I calculated the density of states near the Fermi level and maximum atomic spin moment of 8 crystals with the cubic Laves structure with LDA, using FLEUR, and the values are collected below. The crystal structures had been relaxed with PBEsol before these calculations. The mean atomic mass is taken from the formula and is not an output of the calculations.

\begin{tabular}{lrrr}
\hline
crystal & mean atomic mass (u) & DOS within 0.2 eV of the Fermi level (states/eV per atom) & max. spin moment of an atom (μB) \\
\hline
GdMn2 & 89.04 & 1.758 & 6.940 \\
SrCo2 & 68.50 & 1.679 & 1.254 \\
ZrFe2 & 67.64 & 1.364 & 1.377 \\
GdCo2 & 91.71 & 1.350 & 6.891 \\
HfFe2 & 96.73 & 1.298 & 1.419 \\
LuFe2 & 95.55 & 0.880 & 1.454 \\
GdPt2 & 182.47 & 0.529 & 6.869 \\
GdNi2 & 91.55 & 0.508 & 6.894 \\
\hline
\end{tabular}

Across these crystals, the maximum atomic spin moment shows no clear dependence on the mean atomic mass. The maximum atomic spin moment ranges from 1.254 μB for SrCo2 to 6.940 μB for GdMn2. Averaged over the 4 crystals that contain gadolinium, the maximum atomic spin moment is 6.899 μB, against 1.376 μB for the rest.